For 9 films that contain lead, the minimum direct gap, electron affinity and ionisation energy were calculated with HSEsol in VASP. The results follow. The structures used here are those obtained by relaxation with PBEsol.

```
crystal,crystal structure,film,minimum direct gap (eV),electron affinity (eV),ionisation energy (eV)
SnPbSe2(11-20),R-3m,8.5 Å,1.3,3.7,4.912
Pb5Te4Se(11-20),R-3m,4.5 Å,1.6,3.5,5.086
Pb2SeS(110),P4/mmm,12.0 Å,1.4,3.4,4.773
SnPb2S3(100),Immm,8.3 Å,1.6,3.4,4.876
Pb3SeS2(010),Immm,12.0 Å,1.5,3.3,4.811
CdPbTeSe(11-20),P3m1,6.9 Å,2.4,3.3,5.430
SnPbSeS(11-20),R3m,4.2 Å,2.0,3.3,5.143
Sr3Pb2S5(001),–,"15 Å, Pb at the surface",1.9,3.2,5.031
PbF2(001),P2_12_12_1,8.0 Å,5.9,1.7,7.431
```

A larger minimum direct gap generally goes with a smaller electron affinity. An exception is CdPbTeSe(11-20). With a larger minimum direct gap than Sr3Pb2S5(001) (2.4 eV and 1.9 eV), it has the larger electron affinity (3.3 eV and 3.2 eV).